In the table, 10 crystals that contain zinc are given with their formation energy and band gap, which were obtained from vdW-DF-cx calculations in SIESTA.

```
crystal            formation energy (eV/atom)  band gap (eV)
ZnGa4CdO8 (F-43m)                      −1.873            1.9
Zn4Te3Se (P-43m)                       −0.368            1.1
CaZn5 (P6/mmm)                         −0.258            0.0
CaZn2Cu3 (Cmmm)                        −0.197            0.0
CaZnCu4 (Cmmm)                         −0.155            0.0
ZnAu (R-3m)                            −0.127            0.0
ZnCu (R-3m)                            −0.065            0.0
ZnAg (R-3m)                            −0.026            0.0
ZnCdSb4 (F222)                          0.096            0.0
ZnCdBi4 (F222)                          0.181            0.0
```

Among the listed crystals, the formation energy is highest for ZnCdBi4, at 0.181 eV/atom, and lowest for ZnGa4CdO8, at −1.873 eV/atom. A tendency can be seen for the band gap to be smaller in crystals whose formation energy is higher. When one element is replaced by the next one down its group, the formation energy does not change in one direction throughout: ZnCu −0.065 eV/atom, ZnAg −0.026 eV/atom, ZnAu −0.127 eV/atom.